This table collects the volume per atom and formation energy of 13 crystals of space group C2/m. Each value was calculated in GPAW with PBEsol.

| crystal | volume per atom (Å³) | formation energy (eV/atom) |
|---|---|---|
| Cr6C5 | 9.0 | −0.069 |
| Al6C5 | 10.6 | 0.272 |
| Ta5WC6 | 10.8 | −0.532 |
| Si3C2 | 12.1 | 0.298 |
| In2Ge2O7 | 13.1 | −1.672 |
| CuPt | 13.4 | −0.102 |
| CdSnO3 | 13.6 | −1.411 |
| Pt6Si3Ge | 15.2 | −0.626 |
| Al8Si3C3 | 15.5 | 0.214 |
| W2As3 | 17.1 | −0.121 |
| Li4NiPdAs4 | 17.2 | −0.475 |
| In2Au3Sn | 20.8 | −0.121 |
| Sn8TeSe7 | 26.8 | −0.415 |

Among these crystals, Sn8TeSe7 has the largest volume per atom, at 26.8 Å³, and Cr6C5 the smallest, at 9.0 Å³. The values in the table reveal no clear connection between volume per atom and formation energy. The mean volume per atom is 20.4 Å³ among the 3 crystals that contain tin and 13.4 Å³ among the others. Pt6Si3Ge and Al8Si3C3 differ little in volume per atom (15.2 Å³ and 15.5 Å³) but markedly in formation energy (−0.626 eV/atom and 0.214 eV/atom).